We calculate the formation energy and volume per atom of 15 crystals that contain copper with MACE-MPA-0, using MACE, and collect the results in the table below.

```
crystal       structure  formation energy (eV/atom)  volume per atom (Å³)
MgCuO2           P2_1/m                       −1.70                 10.46
NiCu5             P-3m1                        0.00                 11.81
La2CuSnO6           R-3                       −2.44                 13.22
CoCuSiGe             Pm                       −0.16                 13.26
InCuO2            P-6m2                       −0.98                 13.64
TiAlCuIr          F-43m                       −0.65                 14.21
AlNiCu             Pmmm                        0.08                 14.79
Al3Cu2            P-3m1                       −0.17                 14.83
NbCu          CsCl type                        0.18                 15.23
RbTiCuN2          P-4m2                       −0.53                 17.13
Cu3SeS2           P-6m2                       −0.17                 18.27
Ti2Cr2CuAgS8       Imm2                       −0.86                 18.70
AlGaCu2S4           I-4                       −0.71                 18.99
Lu2CuS4          I4/mmm                       −1.16                 19.66
In2Cu            I4/mcm                        0.00                 20.30
```

If you sort by volume per atom, the formation energies come out with no clear pattern. The volume per atom is 13.22 Å³ for La2CuSnO6 and 13.26 Å³ for CoCuSiGe, almost equal. The formation energy, however, is −2.44 eV/atom for La2CuSnO6 and −0.16 eV/atom for CoCuSiGe.